Listed below are 8 point defects in crystals that contain silicon, each with its maximum shift of a host atom and defect formation energy, all calculated with PET-OMat-S as implemented in UPET.

| crystal | crystal structure | defect | max. shift of a host atom (Å) | defect formation energy (eV) |
|---|---|---|---|---|
| Si2GeC | R3m | C vacancy (site 1 of 2), cell of 31 atoms | 0.85 | 1.42 |
| W2MoSi4Ge2 | Fmm2 | Si vacancy (next to 2 Ge, 3 Mo, 3 Si and 2 W), cell of 26 atoms | 0.12 | 1.99 |
| Si5PbC6 | Cm | C vacancy (site 5 of 6), cell of 23 atoms | 0.11 | 3.63 |
| MgSiO3 | R3c | Si-on-Mg antisite, cell of 40 atoms | 0.19 | 5.50 |
| SiGe7 | P3m1 | Ge-on-Si antisite, cell of 72 atoms | 0.05 | -0.09 |
| Si3GeSn2 | P3m1 | Si vacancy (next to 3 Ge and 1 Si), cell of 23 atoms | 1.92 | 1.70 |
| Si4Ge2SnC3 | R3m | Sn-on-Si antisite (site 3 of 4), cell of 30 atoms | 0.23 | 0.09 |
| PdSi | Pnma | Pd vacancy, cell of 31 atoms | 0.21 | 0.98 |

Comparing the defect formation energy with the maximum shift of a host atom across the table reveals no consistent pattern. The maximum shift of a host atom ranges from 0.05 Å for the Ge-on-Si antisite in SiGe7 to 1.92 Å for the Si vacancy in Si3GeSn2.

All defects are taken to be neutral. Their energies are given for atoms exchanged with the pure elements.